For 8 crystals of space group P3m1 that contain selenium, the band gaps were calculated at the LDA level using CP2K. The results are collected in the following table. Structural relaxation was carried out separately, with r2SCAN, prior to these calculations. The mean atomic mass is not a result of the calculations. It follows directly from the chemical formula.

| crystal | band gap (eV) | mean atomic mass (u) |
|---|---|---|
| Cd4HgSe5 | 0.00 | 104.51 |
| InAgSe2 | 0.00 | 95.16 |
| Cd4TeSeS2 | 0.00 | 90.04 |
| Zn2CdSe3 | 0.53 | 80.01 |
| MgZn8CdSe10 | 0.73 | 72.47 |
| MgCu7Se2S6 | 0.00 | 51.21 |
| Mg4TeSeS2 | 1.08 | 45.99 |
| Mg3Se2S | 2.32 | 43.82 |

In general, the larger the band gap, the lower the mean atomic mass, although the trend is not strict. An exception: Zn2CdSe3 has a larger band gap than MgCu7Se2S6 (0.53 eV and 0.00 eV), but the mean atomic mass of Zn2CdSe3, 80.01 u, is higher than that of MgCu7Se2S6, 51.21 u. Split the table into the 4 crystals that contain magnesium and the rest. The mean band gap is 1.03 eV for the first group and 0.13 eV for the second.

Calculations of this kind do not show whether all of these crystals can be made. Some of them exist only on paper.